### Band gap and effective electron mass of crystals that contain fluorine: calculated values

The table lists the band gap and effective electron mass of 7 crystals that contain fluorine, as calculated with AM05 in SIESTA 5.4.2. Relaxation of the crystal structures was carried out earlier with PBEsol. The mean atomic mass is included for reference and follows from the formula rather than from the calculations. With AM05, band gaps are usually obtained that are smaller than the measured values.

```
crystal    structure  band gap (eV)  mean atomic mass (u)  electron mass (mₑ)
KTlAs2F12        P-1            4.7                 38.83                0.95
RbKAs2F12        P-1            5.1                 31.40                0.93
CsKAs2F12        P-1            5.2                 34.36                0.93
AgAsF4        Pmn2_1            2.1                 43.13                0.81
LiAgF2            Cm            0.9                 38.20                0.76
AgSbF4        Pmn2_1            2.4                 50.94                0.60
AgBiF4        Pmn2_1            2.1                 65.47                0.59
```

Where the mean atomic mass is higher, the effective electron mass is mostly smaller. An exception is found in KTlAs2F12 and RbKAs2F12: the mean atomic mass of KTlAs2F12 is higher (38.83 u against 31.40 u), yet its effective electron mass is larger (0.95 mₑ against 0.93 mₑ). A steady fall of the effective electron mass is found down the group in the series AgAsF4 0.81 mₑ, AgSbF4 0.60 mₑ, AgBiF4 0.59 mₑ.